Here I collect 16 vanadium-doped crystals and give their change in volume per atom, maximum atomic spin moment and substitution energy, each calculated with PBEsol using the unnamed plane-wave code.

\begin{tabular}{lrrrrr}
\hline
crystal & crystal structure & defect & change in volume (\%) & max. spin moment of an atom (μB) & substitution energy (eV) \\
\hline
Ta3Au & Pm-3n & V-doped, cell of 32 atoms & -0.74 & 0.652 & 0.041 \\
HfTi3O8 & C222 & V-doped, cell of 36 atoms & -0.27 & 0.710 & 2.649 \\
ZnAg2GeTe4 & I-4 & V-doped, cell of 32 atoms & -0.61 & 1.270 & 0.349 \\
Ni & fcc & V-doped, cell of 27 atoms & 0.34 & 0.615 & -1.015 \\
SiC & R3m & V-doped, cell of 70 atoms & 0.45 & 0.741 & 2.499 \\
La2Ti2O7 & Cmc2\_1 & V-doped, cell of 44 atoms & -0.36 & 0.587 & 2.209 \\
Ca2SnO4 & Pbam & V-doped, cell of 28 atoms & -2.41 & 0.794 & -1.616 \\
CaTiGeO5 & C2/c & V-doped, cell of 32 atoms & -0.60 & 0.782 & 2.316 \\
MnCrAs & P4/nmm & V-doped, cell of 24 atoms & -0.05 & 2.701 & -0.467 \\
ZrHf3Ti2N6 & C2/m & V-doped, cell of 24 atoms & -0.50 & 0.762 & 1.640 \\
Mg3WN4 & Pmn2\_1 & V-doped, cell of 32 atoms & -1.02 & 0.163 & 1.485 \\
ZnS & wurtzite & V-doped, cell of 48 atoms & 0.30 & 2.244 & 1.590 \\
CaMoO4 & I4\_1/a & V-doped, cell of 48 atoms & -0.45 & 0.148 & 1.285 \\
Sr2ZnMoO6 & I4/m & V-doped, cell of 40 atoms & -1.48 & 0.082 & 0.938 \\
AuSn & NiAs type & V-doped, cell of 32 atoms & -0.89 & 1.975 & 1.194 \\
Ge2SnO6 & C2/c & V-doped, cell of 36 atoms & -1.02 & 0.692 & -1.702 \\
\hline
\end{tabular}

I find the largest maximum atomic spin moment for V-doped MnCrAs, 2.701 μB, and the smallest for V-doped Sr2ZnMoO6, 0.082 μB. The maximum atomic spin moment and the change in volume per atom do not appear to be related in any clear way here.

I find almost the same maximum atomic spin moment for V-doped Ca2SnO4 and V-doped CaTiGeO5, 0.794 μB against 0.782 μB, while the change in volume per atom differs clearly: -2.41 % against -0.60 %. Averaged over the 7 crystals that contain oxygen, the maximum atomic spin moment is 0.542 μB, compared with 1.236 μB for the remaining crystals. I treat the defects as neutral and give their energies for exchange of atoms with the pure elements.